For 10 crystals that contain tin, the table reports the band gaps, computed at the RPBE level in SIESTA 5.4.2. Prior to these calculations, all structures had been relaxed using PBEsol. Mean atomic masses are included for reference. They follow from the formula of each crystal.

| crystal | mean atomic mass (u) | band gap (eV) |
|---|---|---|
| Sn4TeSe2S (C2/m) | 99.06 | 0.000 |
| ZrHfSn2O6 (P4/mmm) | 60.31 | 1.809 |
| Mo2Sn2N5F5 (Pm) | 42.45 | 0.193 |
| MnSnBiN (P3m1) | 99.16 | 0.000 |
| Sn3N4 (P6_3/m) | 58.88 | 0.250 |
| Ni3Sn2S2 (R-3m) | 68.23 | 0.000 |
| HfSnO4 (P2_1/m) | 60.20 | 2.823 |
| GeSn (R-3m) | 95.67 | 0.000 |
| Sr2ZrSnO6 (Fm-3m) | 48.12 | 4.319 |
| CdSnPbTe3 (I4mm) | 136.85 | 0.000 |

In general, a higher mean atomic mass is accompanied by a smaller band gap, with some exceptions. HfSnO4 and Mo2Sn2N5F5 run against the tendency: with a mean atomic mass of 60.20 u against 42.45 u, HfSnO4 has the higher mean atomic mass, whereas its band gap, 2.823 eV against 0.193 eV, is larger. Of the crystals listed, 3 contain oxygen. Their mean band gap is 2.984 eV, against 0.063 eV for the remainder.

As is usual for RPBE, the calculated band gaps are expected to be smaller than measured band gaps.